### Volume per atom, minimum direct gap and density across crystals that contain sodium

In this section we look at 16 crystals that contain sodium, whose volume per atom, minimum direct gap and density were calculated with PW91 in SIESTA 5.4.2 and are given in the table below.

| crystal | structure | volume per atom (Å³) | minimum direct gap (eV) | density (g/cm³) |
|---|---|---|---|---|
| NaTlO2 | R-3m | 14.3 | 0.7 | 7.54 |
| Na2TaNbO6 | R3 | 12.3 | 2.5 | 5.63 |
| NaNbO2 | P6_3/mmc | 11.2 | 1.6 | 5.47 |
| NaLaTi2O6 | P4/mmm | 12.0 | 2.2 | 4.91 |
| NaNbO3 | R3m | 12.7 | 3.2 | 4.27 |
| NaNbS2 | P6_3/mmc | 18.3 | 1.4 | 4.09 |
| NaI | CsCl type | 32.6 | 2.8 | 3.81 |
| Na2LiCuSe2 | P-6m2 | 20.8 | 0.5 | 3.66 |
| BaNaP | P-62m | 29.0 | 0.9 | 3.65 |
| NaCuO | I4/mmm | 15.7 | 1.4 | 3.62 |
| NaI | rock salt | 34.7 | 3.8 | 3.58 |
| NaBr | CsCl type | 25.3 | 3.6 | 3.37 |
| Na4AgCl5 | Immm | 22.7 | 3.1 | 2.76 |
| Na2Se | antifluorite | 27.0 | 2.1 | 2.57 |
| NaCl | rock salt | 23.1 | 5.1 | 2.10 |
| Na3P | P6_3/mmc | 23.9 | 0.4 | 1.74 |

- Of the crystals in the table, NaI (rock salt) has the largest volume per atom, 34.7 Å³, and NaNbO2 the smallest, 11.2 Å³.
- The table suggests that the volume per atom generally runs against the density: crystals whose density is higher mostly have a volume per atom that is smaller.
- Looking closely, NaI (CsCl type) and Na4AgCl5 do not fit the pattern. The density is 3.81 g/cm³ for NaI (CsCl type) and 2.76 g/cm³ for Na4AgCl5, while the volume per atom is 32.6 Å³ for NaI (CsCl type) and 22.7 Å³ for Na4AgCl5, so the volume per atom of NaI (CsCl type) is larger.
- Density is the mean atomic mass over the volume per atom, so the larger volume per atom of NaI (CsCl type) is outweighed by the mass of its atoms. They average 74.95 u, against 37.71 u for Na4AgCl5, and this is why NaI (CsCl type) is the denser crystal.
- A further exception appears when we compare NaI (rock salt) with Na3P. Although NaI (rock salt) has a higher density than Na3P, 3.58 g/cm³ as opposed to 1.74 g/cm³, its volume per atom is larger, at 34.7 Å³ compared with 23.9 Å³.
- Although NaI (rock salt) has the larger volume per atom, it is the denser of the two, because its atoms are heavier on average: 74.95 u against 24.99 u for Na3P. Since density is the mean atomic mass divided by the volume per atom, this difference in mass accounts for the result.
- Among the crystals, 6 contain oxygen. Their volume per atom averages 13.0 Å³, and that of the others averages 25.7 Å³.
- With 3.65 g/cm³ and 3.62 g/cm³, BaNaP and NaCuO hardly differ in density, and yet the volume per atom of BaNaP, 29.0 Å³, is clearly distinct from that of NaCuO, 15.7 Å³.